# Calculated electron affinity, band gap and ionisation energy for films with (11-20) faces

Let's start with the table. It holds the electron affinity, band gap and ionisation energy of 12 films with (11-20) faces, all computed with WC in GPAW. The crystal structures were relaxed beforehand with r2SCAN, and these calculations start from those structures.

\begin{tabular}{lrrrrr}
\hline
crystal & crystal structure & film & electron affinity (eV) & band gap (eV) & ionisation energy (eV) \\
\hline
MgZnSeS(11-20) & R3m & 8.1 Å & 3.6 & 2.48 & 6.11 \\
CdSiTeC(11-20) & R3m & 5.8 Å & 4.5 & 0.72 & 5.19 \\
In3AsP2(11-20) & P3m1 & 8.4 Å & 4.0 & 1.09 & 5.12 \\
Zn2BeSeS2(11-20) & P3m1 & 5.6 Å & 3.6 & 2.44 & 6.02 \\
B3AsP2(11-20) & P3m1 & 6.5 Å & 4.9 & 0.60 & 5.46 \\
YTlS2(11-20) & R-3m & 4.0 Å & 3.0 & 2.47 & 5.49 \\
Ba2TlPCl2(11-20) & P-6m2 & 6.7 Å & 2.5 & 0.18 & 2.73 \\
ZnCdTeSe(11-20) & R3m & 8.6 Å & 4.1 & 1.44 & 5.49 \\
GaInAsN(11-20) & P3m1 & 7.5 Å & 4.5 & 0.59 & 5.09 \\
Ga2PN(11-20) & P3m1 & 7.0 Å & 4.3 & 1.10 & 5.35 \\
Ga2AsN(11-20) & R3m & 7.2 Å & 4.3 & 0.58 & 4.91 \\
AlBN2(11-20) & P3m1 & 5.7 Å & 2.7 & 2.46 & 5.13 \\
\hline
\end{tabular}

Of all the crystals here, MgZnSeS(11-20) has the largest band gap, at 2.48 eV, and Ba2TlPCl2(11-20) has the smallest, at 0.18 eV. The band gap and the ionisation energy mostly go up together here. Where the band gap is larger, the ionisation energy is usually higher too. One pair that breaks the pattern is AlBN2(11-20) and B3AsP2(11-20). The band gap of AlBN2(11-20) is 2.46 eV and that of B3AsP2(11-20) is 0.60 eV, yet the ionisation energy of AlBN2(11-20), 5.13 eV, is lower than the 5.46 eV of B3AsP2(11-20). A quick split helps here: the 3 crystals that contain sulfur come to 2.46 eV in mean band gap, the others to 0.97 eV.